# Calculated formation energy, volume per atom and density for crystals of space group Cm

Listed below are the formation energy, volume per atom and density of 8 crystals of space group Cm. The values were calculated with UPET at the PET-OMAD-S level.

```
crystal       formation energy (eV/atom)  volume per atom (Å³)  density (g/cm³)
Nb4As3P                           -0.832                 16.80            7.753
Sc2AlGaIn2N6                      -0.924                 13.36            5.184
Al3Sb2P                           -0.229                 25.82            3.810
Al3Ga2In3N8                       -0.647                 12.51            5.617
AlGa4InSb6                        -0.108                 29.59            5.383
In2AsP                            -0.199                 26.77            5.203
AlGa2InS6                         -0.745                 19.96            3.940
Ga3InBiSb2P                       -0.073                 28.30            5.923
```

Crystals with a higher formation energy tend to show a larger volume per atom as well. One counterexample is found in Al3Ga2In3N8, whose formation energy is higher than that of Nb4As3P (-0.647 eV/atom against -0.832 eV/atom) while its volume per atom is smaller (12.51 Å³ against 16.80 Å³). With 29.59 Å³, the volume per atom of AlGa4InSb6 is the largest in the set. The smallest volume per atom, 12.51 Å³, is calculated for Al3Ga2In3N8. The synthesisability of these crystals is not addressed by calculations of this type, and a number of them are purely hypothetical.